Calculated Young's modulus, elastic constant C12 and Poisson's ratio for crystals that contain cobalt

The table lists the Young's modulus, elastic constant C12 and Poisson's ratio of 9 crystals that contain cobalt, calculated with SevenNet-0 in SevenNet 0.13.0.

```
crystal         structure  Young's modulus (GPa)  C12 (GPa)  Poisson's ratio
CoNi2Pt2Si4          P3m1                  62.18      184.1             0.44
Y2CoSn8            P4/mmm                  26.04       54.2             0.43
Hf2Co              I4/mcm                  30.18      123.8             0.46
CoPtSi       half-Heusler                 119.98      178.3             0.40
CoNi2RuSi8            R3m                  44.00      145.4             0.45
TiCoSb       half-Heusler                  90.90       85.5             0.37
Co3W3Si2Ge          P-62m                 132.31      209.8             0.41
CoNiPt             P4/nmm                 164.19      190.7             0.39
Co5Cu3               R-3m                 137.53      122.3             0.35
```

Ranked by Poisson's ratio, the crystals largely fall in the reverse order in Young's modulus, but the match is not exact. One exception is CoNi2RuSi8 compared with Y2CoSn8. Its Poisson's ratio of 0.45 exceeds the 0.43 of Y2CoSn8, while its Young's modulus of 44.00 GPa is higher than the 26.04 GPa of Y2CoSn8. Across the table, Hf2Co is at the top end of the Poisson's ratio range with 0.46, and Co5Cu3 is at the bottom end with 0.35.